Table of Fermi velocity and density of states near the Fermi level for crystals of two elements

We calculated the Fermi velocity and density of states near the Fermi level of 9 crystals of two elements with WC, using PySCF 2.15.1. The table collects the results. All structures were first relaxed with PBEsol. The calculations here then started from them. Mean atomic mass comes straight from the formula, not from the calculations.

| crystal | mean Fermi velocity (×10⁵ m/s) | DOS within 0.2 eV of the Fermi level (states/eV per atom) | mean atomic mass (u) |
|---|---|---|---|
| ZrC (rock salt) | 5.65 | 0.152 | 51.62 |
| NiSi (CsCl type) | 7.05 | 0.282 | 43.39 |
| LiAu3 (Cu3Au type) | 7.46 | 0.292 | 149.46 |
| PdSi (CsCl type) | 9.68 | 0.329 | 67.25 |
| Ta2Si (CdI2 type) | 4.79 | 0.413 | 129.99 |
| Ta2Ge (CdI2 type) | 3.85 | 0.447 | 144.84 |
| Ba2P (R-3m) | 3.55 | 0.537 | 101.88 |
| TiCu (CsCl type) | 3.13 | 0.761 | 55.71 |
| CuIr (P4/mmm) | 3.57 | 1.464 | 127.88 |

Crystals with a higher density of states near the Fermi level mostly have a lower Fermi velocity. ZrC and PdSi are one counterexample. The density of states near the Fermi level of PdSi (0.329 states/eV per atom) is higher than that of ZrC (0.152 states/eV per atom), but the Fermi velocity of PdSi (9.68 ×10⁵ m/s) is higher than that of ZrC (5.65 ×10⁵ m/s). The density of states near the Fermi level ranges from 0.152 states/eV per atom for ZrC up to 1.464 states/eV per atom for CuIr.